The following densities of states near the Fermi level values were obtained from VASP 6.6.1 calculations with HSE06. The set comprised 15 crystals that contain gallium. The crystal structures had been relaxed with r2SCAN beforehand. The mean atomic mass listed was obtained from the formula of each crystal.

| crystal | structure | DOS within 0.2 eV of the Fermi level (states/eV per atom) | mean atomic mass (u) |
|---|---|---|---|
| Ga2InBi2As | I-4m2 | 0.022 | 124.52 |
| GaAgTe2 | I4/mcm | 0.036 | 108.20 |
| GaInAs2 | R-3m | 0.464 | 83.60 |
| Ga3BiP2 | P3m1 | 0.041 | 80.02 |
| GaP | rock salt | 0.433 | 50.35 |
| AlGa2PN2 | P3m1 | 0.036 | 37.57 |
| ScGa2 | P6/mmm | 0.289 | 61.47 |
| GaIr | R-3m | 0.448 | 130.97 |
| GaSb | I-4m2 | 0.332 | 95.74 |
| GaAs | rock salt | 0.466 | 72.32 |
| Ga2Pd | antifluorite | 0.303 | 81.96 |
| Sc3GaO | Pm-3m | 0.448 | 44.12 |
| GaHgSe2 | I4/mcm | 0.325 | 107.06 |
| AlGa3As2N2 | Cmm2 | 0.052 | 51.75 |
| Ga4Sb3As | P3m1 | 0.014 | 89.89 |

The density of states near the Fermi level was highest for GaAs (0.466 states/eV per atom) and lowest for Ga4Sb3As (0.014 states/eV per atom). The data showed no consistent trend between the density of states near the Fermi level and the mean atomic mass.